## Volume per atom and formation energy computed for crystals of space group Amm2

10 crystals of space group Amm2 were calculated with PBEsol in GPAW. The table gives their volume per atom and formation energy. Unlike the other columns, mean atomic mass follows directly from the formula.

| crystal | volume per atom (Å³) | formation energy (eV/atom) | mean atomic mass (u) |
|---|---|---|---|
| NaLi2S3 | 18.46 | -0.882 | 22 |
| MnCrC2 | 7.69 | 0.307 | 33 |
| NbMoO5 | 13.30 | -2.320 | 38 |
| Zr3HfSi8 | 16.23 | -0.738 | 56 |
| GaCuTeS | 22.63 | -0.321 | 73 |
| Hf3Ti3Al2Ni | 17.51 | -0.292 | 88 |
| Ti3Ga2Pt3B | 14.16 | -0.602 | 98 |
| Au4SiGeSb4 | 22.99 | 0.141 | 138 |
| Au4SiSnSb4 | 23.42 | 0.123 | 142 |
| Au4SiPbSb4 | 24.95 | 0.167 | 151 |

Where the mean atomic mass is higher, the volume per atom is usually larger too. Compare Ti3Ga2Pt3B with NaLi2S3: mean atomic mass 98 u and 22 u, volume per atom 14.16 Å³ and 18.46 Å³. Here the higher mean atomic mass comes with the smaller volume per atom. Au4SiPbSb4 has the largest volume per atom in the table, 24.95 Å³, and MnCrC2 the smallest, 7.69 Å³. Mean volume per atom: 23.79 Å³ for the 3 entries that contain antimony, 15.71 Å³ for the rest. Replacing one element by its heavier group neighbours raises the volume per atom each time: Au4SiGeSb4 22.99 Å³, Au4SiSnSb4 23.42 Å³, Au4SiPbSb4 24.95 Å³.